Mean nearest-neighbour distance and formation energy computed for crystals that contain zinc

Below are mean nearest-neighbour distance and formation energy of 19 crystals that contain zinc. All values were calculated with PET-OMat-S+D3(BJ) using UPET. The calculations leave open whether all of these crystals can be made. A few exist only on paper.

| crystal | mean nearest-neighbour distance (Å) | formation energy (eV/atom) |
|---|---|---|
| ZrZnI6 (R3) | 2.845 | -1.07 |
| ZnS (wurtzite) | 2.330 | -0.87 |
| MgZnSe2 (R-3m) | 2.671 | -0.84 |
| CdZnS2 (P-4m2) | 2.393 | -0.76 |
| MgZnBrN (R3m) | 2.291 | -0.73 |
| Zn5TeSeS3 (Imm2) | 2.396 | -0.70 |
| ZnBeCdHgS4 (Cm) | 2.291 | -0.63 |
| Zn4CdSe5 (I-4m2) | 2.474 | -0.63 |
| Zn2In2S5 (P-3m1) | 2.526 | -0.63 |
| Zn5TeSe4 (I-4m2) | 2.477 | -0.59 |
| Zn2BeTeSe2 (P3m1) | 2.364 | -0.56 |
| Mg3Zn2CdHg2Te8 (C2) | 2.705 | -0.46 |
| ZnCd3Te2Se2 (P3m1) | 2.646 | -0.42 |
| ZnTe (P6_3mc) | 2.635 | -0.39 |
| Zn4BeCdHg2Te4Se4 (Fmm2) | 2.484 | -0.38 |
| ZnCdTe2 (P3m1) | 2.704 | -0.35 |
| ZnGeN2 (P2_1/c) | 1.898 | -0.25 |
| Zn3Hg3Te5S (P3m1) | 2.638 | -0.23 |
| ZnSnN2 (R3m) | 2.048 | -0.01 |

No clear relation between mean nearest-neighbour distance and formation energy appears in this table.